Here are 14 crystals of space group Pmm2 with their formation energy and volume per atom. The values come from LDA calculations run in CP2K.

\begin{tabular}{lrr}
\hline
crystal & formation energy (eV/atom) & volume per atom (Å³) \\
\hline
Ti2BrN2Cl & -1.8864 & 16.483 \\
MgMnSeS & -0.8169 & 23.006 \\
ZnCdSeS & -0.6831 & 22.921 \\
Zn4TeSe3 & -0.6048 & 23.127 \\
MgMnTeSe & -0.5342 & 27.289 \\
AlGa3SbN3 & -0.5109 & 15.353 \\
Cd4TeSe3 & -0.4813 & 28.945 \\
ScInTe2H2 & -0.4679 & 18.542 \\
AlGaIn2P4 & -0.3572 & 22.242 \\
GaIn3As3P & -0.2301 & 25.474 \\
Al2GaBAs4 & -0.1963 & 19.850 \\
Hg4TeSe3 & -0.1798 & 29.514 \\
GaInSbP & -0.1504 & 26.230 \\
GeSn2C & 0.6800 & 20.218 \\
\hline
\end{tabular}

Formation energy and volume per atom show no clear connection in this set of crystals. Of all the crystals here, Ti2BrN2Cl has the lowest formation energy, −1.8864 eV/atom, and GeSn2C the highest, 0.6800 eV/atom. Calculations like these don't tell us whether all of these crystals can actually be made. Some of them exist only on paper.